### Results for mean nearest-neighbour distance and density of crystals of four elements

This table contains 14 crystals of four elements. Their mean nearest-neighbour distance and density were computed in VASP with SCAN. The values of mean atomic mass were obtained from the formula, not from the calculations.

| crystal | mean nearest-neighbour distance (Å) | mean atomic mass (u) | density (g/cm³) |
|---|---|---|---|
| Mg3SiSn2N6 (P31m) | 1.90 | 35.21 | 4.6 |
| Al3GaIn2N6 (Cm) | 1.94 | 38.70 | 5.3 |
| CoNi2RuSi8 (Cmmm) | 2.31 | 41.84 | 5.3 |
| Zr2HfTiO8 (C222) | 2.01 | 44.73 | 5.5 |
| CoNiPtSi6 (I4mm) | 2.33 | 53.47 | 6.5 |
| HfTi2Mo3N6 (P3m1) | 2.16 | 53.84 | 8.8 |
| MnFeCoNi9 (P4mm) | 2.46 | 58.16 | 9.0 |
| Ba2NbBiO6 (P4/mmm) | 2.27 | 67.25 | 7.0 |
| MnFeNi9Pt (P4mm) | 2.48 | 69.51 | 10.4 |
| In3AsPN (Imm2) | 2.40 | 77.39 | 5.7 |
| In4TeSeS4 (P1) | 2.59 | 79.41 | 5.4 |
| BaCaIN (Pmm2) | 2.60 | 79.58 | 3.9 |
| Al2CuAgTe4 (I-42m) | 2.60 | 91.97 | 5.4 |
| LuIn2Bi2As (P-6m2) | 2.77 | 149.58 | 6.9 |

Of all entries, LuIn2Bi2As has the largest mean nearest-neighbour distance, at 2.77 Å, while Mg3SiSn2N6 has the smallest, at 1.90 Å. Where the mean nearest-neighbour distance is larger, the mean atomic mass is mostly higher too. An exception is found in CoNi2RuSi8 and HfTi2Mo3N6: the mean nearest-neighbour distance of CoNi2RuSi8 is larger (2.31 Å against 2.16 Å), yet its mean atomic mass is lower (41.84 u against 53.84 u). CoNiPtSi6 and Ba2NbBiO6 also depart from the tendency. Although a larger mean nearest-neighbour distance is obtained for CoNiPtSi6 (2.33 Å, compared with 2.27 Å for Ba2NbBiO6), its mean atomic mass of 53.47 u is lower than the 67.25 u found for Ba2NbBiO6.

These calculations do not establish that all of the crystals can be made. Some of them exist only on paper.